Calculated band gaps of crystals that contain bismuth

The values in the table are not measured but calculated: band gaps for 6 crystals that contain bismuth, obtained with PBEsol+D3(BJ) in SIESTA. These calculations start from structures that had already been relaxed with r2SCAN. Keep in mind that the mean atomic mass needs no calculation of this kind, since the formula alone fixes it.

```
crystal      structure  band gap (eV)  mean atomic mass (u)
MgBi2O6           Cmmm           0.00                  59.8
Na3Bi            Fm-3m           0.00                  69.5
MgBi2O6       P4_2/mnm           0.18                  59.8
Cs3Bi2AsF18        P-3           2.70                  51.4
Cs3BiAs2F18        P-3           2.92                  45.8
CsBiF6             R-3           2.94                  57.0
```

If we order the crystals by mean atomic mass, the band gap mostly falls along the list. Check CsBiF6 and Cs3Bi2AsF18 for yourself. CsBiF6 has the higher mean atomic mass (57.0 u, against 51.4 u for Cs3Bi2AsF18), yet its band gap (2.94 eV) is larger than that of Cs3Bi2AsF18 (2.70 eV). Splitting the table helps: the 3 crystals that contain fluorine average 2.85 eV in band gap, while the others average 0.06 eV.